Calculations with PET-OMAD-S, carried out in UPET, provided the density and volume per atom of the 10 crystals of three elements given in the table. The mean atomic mass depends only on the chemical formula and is therefore not a result of the calculations.

```
crystal,density (g/cm³),mean atomic mass (u),volume per atom (Å³)
Al7Pt4Ir (P2/m),9.5,97,16.93
La4Sb3As (Pm-3m),6.3,124,33.05
Ge3Sn3N8 (Pm),5.7,49,14.38
Ge4Se3S (P4/mmm),5.6,70,20.90
Ga5Sb4As (Cm),5.5,91,27.25
ZnCdSe2 (Cm),5.5,84,25.15
GaAlSb2 (F-43m),4.9,85,28.83
Ti2NbAl5 (P4/mmm),4.3,40,15.75
NaMgF3 (cubic perovskite),2.9,21,11.96
SnSiO4 (P-3m1),2.7,35,21.95
```

The volumes per atom and mean atomic masses in the table are broadly correlated: crystals with a larger volume per atom mostly show a higher mean atomic mass. Counter to this tendency, the mean atomic mass of ZnCdSe2 (84 u) is lower than that of Al7Pt4Ir (97 u), even though the volume per atom of ZnCdSe2 is larger (25.15 Å³ vs 16.93 Å³). The largest volume per atom in the table is found for La4Sb3As, at 33.05 Å³, and the smallest for NaMgF3, at 11.96 Å³.